For 10 crystals that contain nitrogen, Young's modulus, minimum optical phonon frequency and elastic constant C11 were computed with MACE-MPA-0, using MACE 0.3.16, and are collected below.

| crystal | Young's modulus (GPa) | min. optical phonon at Γ (cm⁻¹) | C11 (GPa) |
|---|---|---|---|
| NbVN2 (P321) | 217.40 | −99.61 | 380.99 |
| Hf2W3N5 (I4/mmm) | 218.84 | −98.46 | 485.46 |
| Hf3Al2MoN2 (P3m1) | 202.62 | 52.07 | 245.40 |
| NbV5C3N3 (P3m1) | 279.70 | 72.27 | 442.79 |
| Sc5InN6 (P-3m1) | 320.79 | 82.52 | 395.37 |
| Ti4Nb2CN5 (P-3m1) | 449.23 | 89.14 | 585.02 |
| YSc4N5 (R-3m) | 352.93 | 112.81 | 380.12 |
| Zr2VN3 (I4/mmm) | 286.35 | 112.89 | 399.25 |
| LaZrN2 (R-3m) | 283.65 | 114.92 | 327.71 |
| Y2Sc3N5 (I4/mmm) | 338.52 | 123.63 | 380.18 |

Range of minimum optical phonon frequency: from −99.61 cm⁻¹ for NbVN2 up to 123.63 cm⁻¹ for Y2Sc3N5. On the whole, Young's modulus and minimum optical phonon frequency rise together. Where the Young's modulus is higher, the minimum optical phonon frequency is mostly higher too. Compared with LaZrN2, Ti4Nb2CN5 has a higher Young's modulus, 449.23 GPa against 283.65 GPa, and nevertheless a lower minimum optical phonon frequency, 89.14 cm⁻¹ against 114.92 cm⁻¹. Where the table lists a negative phonon frequency, read it as imaginary. Such a mode means that this form of the structure is not stable.